## Computed elastic constant C13, band gap and elastic constant C44 for a set of crystals of three elements

Below we give the elastic constant C13, band gap and elastic constant C44 for 18 crystals of three elements, as calculated with PBE in Quantum ESPRESSO 7.5.

```
crystal   structure  C13 (GPa)  band gap (eV)  C44 (GPa)
Cs2TiF6       P-3m1        9.8           5.00        5.7
Hg4Te3Se       P3m1       23.1           0.00       10.4
CsTlI2        P-3m1        8.1           2.87        7.2
InBiN2       P4/mmm       83.3           0.00       73.1
Sc4InN5      I4/mmm      111.1           0.26      143.8
Rb5ICl4      P4/mmm        3.6           3.85        2.5
Rb2TiF6       P-3m1       11.3           4.99        6.1
LiAgF2         P3m1       36.0           1.66        8.7
CaAs2O6       P-31m       50.1           3.15       44.5
BaTiO3          R3m       22.4           2.62       28.6
Zn4Te3Se       P3m1       24.9           0.59       18.9
InBP2         P-4m2       61.6           0.15       66.8
CsRbH2       P4/mmm        4.2           2.18        6.6
Al2PtRh      P4/mmm      145.6           0.00       89.4
Si5GeC4         I-4      101.0           0.89      176.2
SiGeS4          I-4       20.2           2.35       24.3
KNbS3           R3m       24.7           0.52        0.9
Pb3SeS2      I4/mmm       15.1           0.44       17.8
```

The elastic constant C44 ranges from 0.9 GPa for KNbS3 to 176.2 GPa for Si5GeC4. A higher elastic constant C44 mostly goes with a higher elastic constant C13 in this set. One exception is CsTlI2: its elastic constant C44 is higher than that of KNbS3 (7.2 GPa against 0.9 GPa), yet its elastic constant C13 is lower (8.1 GPa against 24.7 GPa). BaTiO3 and LiAgF2 form another exception. BaTiO3 has the higher elastic constant C44 (28.6 GPa versus 8.7 GPa), yet its elastic constant C13 is lower (22.4 GPa versus 36.0 GPa). Averaged over the 3 crystals that contain indium, the elastic constant C44 is 94.6 GPa. The other crystals give a mean of 29.9 GPa.